Calculated maximum atomic spin moment and gap between filled and empty levels for carbon-doped crystals

The table below gives the maximum atomic spin moment and gap between filled and empty levels of 7 carbon-doped crystals, calculated with PBEsol in VASP. The structures used here had already been relaxed with another method, PBE.

```
crystal	crystal structure	defect	max. spin moment of an atom (μB)	gap between filled and empty levels (eV)
Si3N4	I-43d	C-doped, cell of 28 atoms	0.338	0.75
Si5GeN8	Pm	C-doped, cell of 42 atoms	0.347	0.50
AlN	wurtzite	C-doped, cell of 36 atoms	0.274	0.14
Zr3Hf3N4O6	Cm	C-doped, cell of 32 atoms	0.269	0.10
Sn3N4	P6_3/m	C-doped, cell of 28 atoms	0.367	0.02
Al3NO3	R-3m	C-doped, cell of 28 atoms	0.360	0.00
YScAlN3	P3m1	C-doped, cell of 24 atoms	0.255	0.00
```

If we sort the table by maximum atomic spin moment, C-doped Sn3N4 comes out on top with 0.367 μB and C-doped YScAlN3 at the bottom with 0.255 μB. Knowing the gap between filled and empty levels of a crystal here tells you little about its maximum atomic spin moment.